**Calculated lattice parameter c, mean nearest-neighbour distance and density of crystals of space group Cmc2_1**

Here we collect calculated lattice parameter c, mean nearest-neighbour distance and density for 7 crystals of space group Cmc2_1. The calculations used PBE+D3(BJ) and were run in SIESTA 5.4.2.

```
crystal	c (Å)	mean nearest-neighbour distance (Å)	density (g/cm³)
GaB2P3	5.64	2.03	3.569
Na2Se3	6.73	2.74	3.955
MgZnCdO3	5.16	2.03	5.184
Na2S3	6.62	2.43	2.320
MgZnCdS3	6.48	2.42	3.648
MgZnCdS2O	5.68	2.23	4.245
Si2N2O	4.84	1.68	2.835
```

We see no clear trend connecting the lattice parameter c to the density here. MgZnCdO3 has the highest density in the table (5.184 g/cm³), and Na2S3 the lowest (2.320 g/cm³).

These results do not establish that every crystal listed can be made. Some exist only as computed structures.